### Table of outward shift of the neighbours, maximum shift of a host atom and defect formation energy for point defects in crystals that contain ruthenium

This table gives 13 point defects in crystals that contain ruthenium with their outward shift of the neighbours, maximum shift of a host atom and defect formation energy, calculated in UPET with PET-MAD-S 1.6.

```
crystal,crystal structure,defect,mean outward shift of neighbours (Å),max. shift of a host atom (Å),defect formation energy (eV)
YRu3B2,P6/mmm,"Y vacancy, cell of 35 atoms",-0.028,0.418,4.10
Al12CoRu,Amm2,"Al vacancy (next to 10 Al and 1 Ru), cell of 27 atoms",-0.095,0.283,0.36
BaRu2As2,I4/mmm,"Ru-on-As antisite, cell of 25 atoms",-0.161,0.252,4.08
TiAlRu2,Heusler,"Ti vacancy, cell of 31 atoms",-0.054,0.054,5.69
Al2RhRu,Pm,"Rh vacancy (site 1 of 3), cell of 23 atoms",-0.030,0.048,2.75
AlRu,CsCl type,"Al vacancy, cell of 31 atoms",-0.046,0.046,3.28
Ti5NbRu6,I4/mmm,"Ti-on-Ru antisite (next to 2 Nb and 6 Ti), cell of 24 atoms",-0.007,0.031,1.32
TaNbRu6,P4/mmm,"Ru vacancy (next to 4 Nb and 8 Ru), cell of 31 atoms",-0.015,0.030,1.95
TiNbRu2,Heusler,"Ti-on-Ru antisite, cell of 32 atoms",-0.020,0.028,0.44
Ti2TaRu3,P4/mmm,"Ta-on-Ti antisite, cell of 24 atoms",0.006,0.022,0.99
Al4CuRu,P4/mmm,"Cu-on-Ru antisite, cell of 24 atoms",-0.002,0.021,1.69
TiRu,CsCl type,"Ti-on-Ru antisite, cell of 32 atoms",0.019,0.019,3.65
IrRu,Cm,"Ir-on-Ru antisite (site 4 of 5), cell of 30 atoms",0.011,0.014,-0.05
```

Outward shift of the neighbours is largest for the Ti-on-Ru antisite in TiRu (0.019 Å) and smallest for the Ru-on-As antisite in BaRu2As2 (−0.161 Å). A larger outward shift of the neighbours generally goes with a smaller maximum shift of a host atom here, though not in every case. The Y vacancy in YRu3B2 and the Ti vacancy in TiAlRu2 go against this: the Y vacancy in YRu3B2 has the larger outward shift of the neighbours (−0.028 Å against −0.054 Å) but the larger maximum shift of a host atom (0.418 Å against 0.054 Å).

All defects are neutral, with energies referred to atoms exchanged with the pure elements.